# Films that contain aluminium compared by work function and density of states near the Fermi level

We start from 10 films that contain aluminium. For each of them the table gives the work function and density of states near the Fermi level, calculated at the PBEsol level with Quantum ESPRESSO 7.5. Before the calculations, all structures were relaxed with a different method, PBE.

<table>
<tr><th>crystal</th><th>crystal structure</th><th>film</th><th>work function (eV)</th><th>DOS within 0.2 eV of the Fermi level (states/eV per atom)</th></tr>
<tr><td>Ba2AlAs(010)</td><td>Amm2</td><td>12.7 Å</td><td>2.86</td><td>0.81</td></tr>
<tr><td>Al4Cu(001)</td><td>–</td><td>12 Å, Al at the surface</td><td>4.31</td><td>0.40</td></tr>
<tr><td>AlAu(100)</td><td>–</td><td>13 Å, Al at the surface</td><td>4.42</td><td>0.27</td></tr>
<tr><td>VAl3(100)</td><td>I4/mmm</td><td>9.4 Å</td><td>4.48</td><td>0.64</td></tr>
<tr><td>AlPd(001)</td><td>–</td><td>7 Å, Al at the surface</td><td>4.52</td><td>0.32</td></tr>
<tr><td>Al2Cu(101)</td><td>–</td><td>10 Å, Cu at the surface</td><td>4.59</td><td>0.40</td></tr>
<tr><td>AlPt(001)</td><td>P2_13</td><td>9.8 Å</td><td>4.60</td><td>0.30</td></tr>
<tr><td>AlFe(110)</td><td>–</td><td>8 Å, Al at the surface</td><td>4.66</td><td>0.98</td></tr>
<tr><td>Al10Cu3Ru2(101)</td><td>–</td><td>10 Å, Ru at the surface</td><td>4.67</td><td>0.39</td></tr>
<tr><td>AlCo(110)</td><td>–</td><td>10 Å, Al at the surface</td><td>4.96</td><td>0.59</td></tr>
</table>

Knowing the work function of a crystal here tells us little about its density of states near the Fermi level. Of the crystals in the table, AlFe(110) has the highest density of states near the Fermi level, 0.98 states/eV per atom, and AlAu(100) has the lowest, 0.27 states/eV per atom. With a work function of 4.60 eV and 4.66 eV, AlPt(001) and AlFe(110) are almost alike in this respect. Their density of states near the Fermi level is not: 0.30 states/eV per atom against 0.98 states/eV per atom.